## Log entry: shear modulus, minimum optical phonon frequency and Poisson's ratio of crystals of space group Amm2

For 15 crystals of space group Amm2 I ran PBEsol calculations in the unnamed code to get the shear modulus, minimum optical phonon frequency and Poisson's ratio. The values are in the table.

| crystal | shear modulus (GPa) | min. optical phonon at Γ (cm⁻¹) | Poisson's ratio |
|---|---|---|---|
| Cu2AuSn | 23.5 | 39.3 | 0.4082 |
| Cu2AgSn | 36.4 | 50.2 | 0.3576 |
| NiCu2Sn | 51.8 | 89.0 | 0.3453 |
| ZrMo3CN3 | 106.7 | 131.8 | 0.3437 |
| ScVPb2O6 | 35.7 | 48.3 | 0.3133 |
| Al3CoNiCu | 64.5 | 107.7 | 0.3100 |
| ScTaPb2O6 | 52.9 | 44.4 | 0.3072 |
| Ti2TaPd3Ge3 | 81.2 | 95.3 | 0.3057 |
| ScNbPb2O6 | 48.8 | 45.1 | 0.3041 |
| Al4SiSnO10 | 95.9 | 144.5 | 0.2908 |
| Ta2WN3 | 216.9 | 129.8 | 0.2584 |
| Ta5V3N8 | 222.2 | 142.6 | 0.2403 |
| Ti3Nb3Si4 | 114.7 | 119.3 | 0.2362 |
| Ti3Ta3Si4 | 121.5 | 89.3 | 0.2356 |
| TiNbSi4 | 101.9 | 152.1 | 0.2297 |

I get the lowest minimum optical phonon frequency for Cu2AuSn (39.3 cm⁻¹) and the highest minimum optical phonon frequency for TiNbSi4 (152.1 cm⁻¹). Crystals with a higher minimum optical phonon frequency mostly have a higher shear modulus as well, though not in every case.

I note Al4SiSnO10 as an exception. Against Ti3Ta3Si4, it has the higher minimum optical phonon frequency (144.5 cm⁻¹ against 89.3 cm⁻¹), while its shear modulus is lower (95.9 GPa against 121.5 GPa). TiNbSi4 and Ta2WN3 also go against the trend. TiNbSi4 has the higher minimum optical phonon frequency of the two (152.1 cm⁻¹ against 129.8 cm⁻¹), but its shear modulus is lower than that of Ta2WN3 (101.9 GPa against 216.9 GPa). Going down the group in the series ScVPb2O6 48.3 cm⁻¹, ScNbPb2O6 45.1 cm⁻¹, ScTaPb2O6 44.4 cm⁻¹, the minimum optical phonon frequency falls at each step. For ZrMo3CN3 and Ta2WN3 the minimum optical phonon frequency is almost the same (131.8 cm⁻¹, 129.8 cm⁻¹). The shear modulus is not: 106.7 GPa for ZrMo3CN3, 216.9 GPa for Ta2WN3.